Chlorine-doped crystals that contain sulfur: distance to the site's neighbours, change in volume per atom and maximum gap near the Fermi level

For 12 chlorine-doped crystals that contain sulfur, distance to the site's neighbours, change in volume per atom and maximum gap near the Fermi level were calculated with PBE+D3(BJ), using GPAW.

| crystal | crystal structure | defect | mean distance to neighbours (Å) | change in volume (%) | max. gap near the Fermi level (eV) |
|---|---|---|---|---|---|
| ZrSnSe3S | P3m1 | Cl-doped, cell of 24 atoms | 2.70 | -0.136 | 0.28 |
| Bi4Te3S3 | R3m | Cl-doped, cell of 30 atoms | 3.10 | 0.909 | 0.31 |
| Sn3Se5S | P3m1 | Cl-doped, cell of 36 atoms | 2.80 | 0.604 | 0.41 |
| WMoSe2S2 | P3m1 | Cl-doped, +1.5% biaxial strain in the (0001) plane, cell of 24 atoms | 2.51 | -0.177 | 0.50 |
| Sn2SeS3 | P3m1 | Cl-doped, +1% biaxial strain in the (0001) plane, cell of 24 atoms | 2.77 | 0.455 | 0.51 |
| WSeS | P-6m2 | Cl-doped, cell of 24 atoms | 2.53 | 0.288 | 0.53 |
| W2Mo2Se3S5 | P3m1 | Cl-doped, cell of 36 atoms | 2.51 | -0.174 | 0.54 |
| Mo2Se3S | Pmn2_1 | Cl-doped, cell of 24 atoms | 2.50 | -0.881 | 0.56 |
| WS2 | P6_3/mmc | Cl-doped, cell of 24 atoms | 2.51 | -0.222 | 0.59 |
| W2Se3S | P3m1 | Cl-doped, cell of 24 atoms | 2.48 | -1.376 | 0.63 |
| W4SeS7 | Cm | Cl-doped, cell of 24 atoms | 2.52 | -0.078 | 0.63 |
| GaS | P6_3/mmc | Cl-doped, cell of 32 atoms | 2.59 | 0.287 | 0.89 |

The largest change in volume per atom belongs to Cl-doped Bi4Te3S3 (0.909 %), the smallest to Cl-doped W2Se3S (-1.376 %). Where the distance to the site's neighbours is larger, the change in volume per atom is usually larger too. Cl-doped ZrSnSe3S does not fit this trend. Its distance to the site's neighbours is larger than that of Cl-doped WSeS (2.70 Å against 2.53 Å), yet its change in volume per atom is smaller (-0.136 % against 0.288 %).